The Fermi velocity, density of states near the Fermi level and mean nearest-neighbour distance of crystals of three elements from calculation

The table lists the Fermi velocity, density of states near the Fermi level and mean nearest-neighbour distance of 12 crystals of three elements, calculated with rev-vdW-DF2 in CP2K.

\begin{tabular}{lrrr}
\hline
crystal & mean Fermi velocity (×10⁵ m/s) & DOS within 0.2 eV of the Fermi level (states/eV per atom) & mean nearest-neighbour distance (Å) \\
\hline
SiGe2C (R3m) & 7.97 & 0.27 & 2.1328 \\
Mg2ZnAg (Heusler) & 12.89 & 0.27 & 2.8722 \\
Ca2GaSn (Amm2) & 4.34 & 0.33 & 3.0175 \\
CuRh2Sn (Heusler) & 4.92 & 0.41 & 2.7023 \\
Cu2AgSn (P-6m2) & 9.17 & 0.42 & 2.5637 \\
LuPd2Sn (Heusler) & 5.74 & 0.45 & 2.9105 \\
CuHg2Sn (Heusler) & 11.45 & 0.48 & 3.0803 \\
TiAlC2 (P4/mmm) & 4.26 & 0.53 & 2.1504 \\
Ti2SiGe (Pmmm) & 3.56 & 0.59 & 2.6261 \\
TiMoN2 (P4/mmm) & 5.42 & 0.60 & 2.1421 \\
Lu2TlAg (Heusler) & 2.78 & 0.72 & 3.1410 \\
VRuSi (half-Heusler) & 2.31 & 1.55 & 2.4727 \\
\hline
\end{tabular}

Across the table, the density of states near the Fermi level mostly decreased where the Fermi velocity increased. One deviation concerned CuHg2Sn and Ca2GaSn. Although CuHg2Sn had the higher Fermi velocity, with 11.45 ×10⁵ m/s against 4.34 ×10⁵ m/s, its density of states near the Fermi level (0.48 states/eV per atom) was higher than that of Ca2GaSn (0.33 states/eV per atom). A further exception was found for LuPd2Sn and CuRh2Sn: LuPd2Sn had the higher Fermi velocity (5.74 ×10⁵ m/s against 4.92 ×10⁵ m/s), yet its density of states near the Fermi level of 0.45 states/eV per atom was higher than the 0.41 states/eV per atom of CuRh2Sn.